**The volume per atom and density of crystals of space group Imm2**

For 11 crystals of space group Imm2, the volume per atom and density were calculated with PET-OMat-S using UPET 0.3.1, and the results are gathered in the following table. The column of mean atomic masses stands apart from the rest, as these values follow from the formula rather than from the calculations.

```
crystal	mean atomic mass (u)	volume per atom (Å³)	density (g/cm³)
Ge3C2	48.4	14.0	5.752
ZrHfCr3N5	49.6	10.2	8.055
Si3Sn	50.7	23.8	3.542
Cu2GeTeS2	65.2	21.3	5.079
Ga3SbP2	65.5	23.6	4.612
Ge9C	66.6	21.1	5.241
Mg3Pb2SeS4	69.5	28.5	4.053
Ta2Nb2MoC5	70.4	11.2	10.467
NbMoAs2	84.7	17.1	8.244
MgHg2S3	86.9	25.6	5.649
GeAs2Te3S	91.0	27.6	5.473
```

The largest volume per atom in the table is found for Mg3Pb2SeS4, namely 28.5 Å³, and the smallest for ZrHfCr3N5, namely 10.2 Å³. The volume per atom and the density tend to run in opposite directions here: a larger volume per atom usually goes together with a lower density. MgHg2S3 runs against this tendency: its volume per atom of 25.6 Å³ is larger than that of Cu2GeTeS2 (21.3 Å³), yet its density, 5.649 g/cm³, is higher than the 5.079 g/cm³ found for Cu2GeTeS2. In MgHg2S3, the atoms take up more room than in Cu2GeTeS2, yet MgHg2S3 is the denser of the two. The explanation lies in the mean atomic mass, which amounts to 86.9 u in MgHg2S3 as against 65.2 u in Cu2GeTeS2. The mean volume per atom is 25.8 Å³ among the 4 crystals that contain sulfur and 17.3 Å³ among those that do not.